## Crystals of four elements: elastic constant C11, Poisson's ratio and longitudinal speed of sound

For each of 9 crystals of four elements, the table shows the elastic constant C11, Poisson's ratio and longitudinal speed of sound. These are calculated values (SevenNet-0, SevenNet 0.13.0).

| crystal | structure | C11 (GPa) | Poisson's ratio | longitudinal speed of sound (km/s) |
|---|---|---|---|---|
| ScInCdO4 | R3m | 196 | 0.384 | 5.665 |
| Sr2ScBiO6 | P4/mmm | 245 | 0.304 | 5.604 |
| SrHf2SnO6 | P4/mmm | 327 | 0.290 | 6.050 |
| ZrHf2CN | R3m | 292 | 0.359 | 4.906 |
| Mg2CuAgAs2 | P-4m2 | 101 | 0.427 | 4.039 |
| BaHfAl2O6 | P4/mmm | 304 | 0.302 | 6.775 |
| TiNi8Si6Ge | R3 | 219 | 0.433 | 5.538 |
| Al2GaInO6 | R3 | 337 | 0.310 | 7.426 |
| Sc3GaInN5 | R3m | 303 | 0.338 | 6.997 |

- On the whole, the longitudinal speed of sound and the elastic constant C11 rise together, though not in every case.
- Compare ScInCdO4 and ZrHf2CN. The longitudinal speed of sound is 5.665 km/s for ScInCdO4 and 4.906 km/s for ZrHf2CN, so ScInCdO4 has the higher longitudinal speed of sound. Still, its elastic constant C11 of 196 GPa is lower than the 292 GPa of ZrHf2CN.
- Sc3GaInN5 and SrHf2SnO6 break the pattern too. With 6.997 km/s, Sc3GaInN5 has the higher longitudinal speed of sound of the two, while SrHf2SnO6 has 6.050 km/s. Even so, Sc3GaInN5 has the lower elastic constant C11: 303 GPa, compared with 327 GPa for SrHf2SnO6.
- The elastic constant C11 is highest for Al2GaInO6 (337 GPa) and lowest for Mg2CuAgAs2 (101 GPa).
- Crystals that contain hafnium (3 of them) average 308 GPa in elastic constant C11, against 234 GPa for the remainder.